**Calculated maximum atomic spin moments for a set of crystals that contain zirconium**

For 11 crystals that contain zirconium, the maximum atomic spin moments listed in the table are results of calculations carried out with VASP 6.6.1 at the revTPSS level. All crystals were first relaxed at the PBE level, and these structures were then used throughout. The column of mean atomic masses derives from the formulas and not from the calculations.

| crystal | mean atomic mass (u) | max. spin moment of an atom (μB) |
|---|---|---|
| Zr2VIr3Si3 (Amm2) | 99.4 | 1.373 |
| Zr3Mn3Sn2 (P-6m2) | 84.5 | 3.409 |
| ZrFe3Mo3Ge6 (Cmm2) | 75.6 | 2.308 |
| ZrCo (CsCl type) | 75.1 | 1.160 |
| Zr2VPd3Si3 (Amm2) | 70.8 | 1.091 |
| ZrRuPb2O6 (P4/mmm) | 70.3 | 1.400 |
| Zr2GaFe3 (P6_3/mmc) | 70.0 | 1.671 |
| Ba2ZrRuO6 (C2/m) | 56.3 | 1.444 |
| ZrHf2VO8 (Pmm2) | 52.3 | 1.048 |
| Sr2ZrRuO6 (Pmna) | 46.4 | 1.404 |
| ZrCrN2 (P4/mmm) | 42.8 | 2.748 |

Of the crystals in the table, Zr3Mn3Sn2 has the largest maximum atomic spin moment, at 3.409 μB, while ZrHf2VO8 has the smallest, at 1.048 μB. No consistent connection between the maximum atomic spin moment and the mean atomic mass emerges from these data. A similar maximum atomic spin moment does not guarantee a similar mean atomic mass: Zr2VIr3Si3 and ZrRuPb2O6, with 1.373 μB and 1.400 μB, have mean atomic masses of 99.4 u and 70.3 u. Calculations such as these say nothing about whether all of the crystals can be made, and some remain purely hypothetical.